**Project table of nitrogen-doped crystals that contain germanium with change in volume per atom and gap between filled and empty levels**

What follows are 9 nitrogen-doped crystals that contain germanium with their change in volume per atom and gap between filled and empty levels. Every value comes from our own r2SCAN calculations in the unnamed code.

```
crystal,crystal structure,defect,change in volume (%),gap between filled and empty levels (eV)
MgGeSnO5,Amm2,"N-doped, cell of 48 atoms",0.95,2.006
Cu2GeSe2S,Cmc2_1,"N-doped, cell of 36 atoms",-2.97,0.000
GeC,P3m1,"N-doped, cell of 40 atoms",0.00,0.000
Al2Ga2GeO8,C2/m,"N-doped, cell of 26 atoms",0.93,2.070
Zr3GeO8,Cmmm,"N-doped, cell of 24 atoms",1.05,1.556
CdGeP2,I-42d,"N-doped, cell of 32 atoms",-3.17,0.912
SiGe,P-6m2,"N-doped, +0.8% biaxial strain in the (0001) plane, cell of 36 atoms",0.05,0.000
Li2GeO3,Cmc2_1,"N-doped, cell of 36 atoms",0.91,1.488
Ge,P6_3/mmc,"N-doped, cell of 48 atoms",-2.01,0.000
```

The gap between filled and empty levels and the change in volume per atom mostly rise together here, with a few crystals out of step. An exception to watch for is N-doped CdGeP2. Its gap between filled and empty levels of 0.912 eV is above the 0.000 eV of N-doped GeC, and still its change in volume per atom (−3.17 %) is smaller than that of N-doped GeC (0.00 %). The 4 crystals that contain oxygen have a mean gap between filled and empty levels of 1.780 eV. The others average 0.182 eV.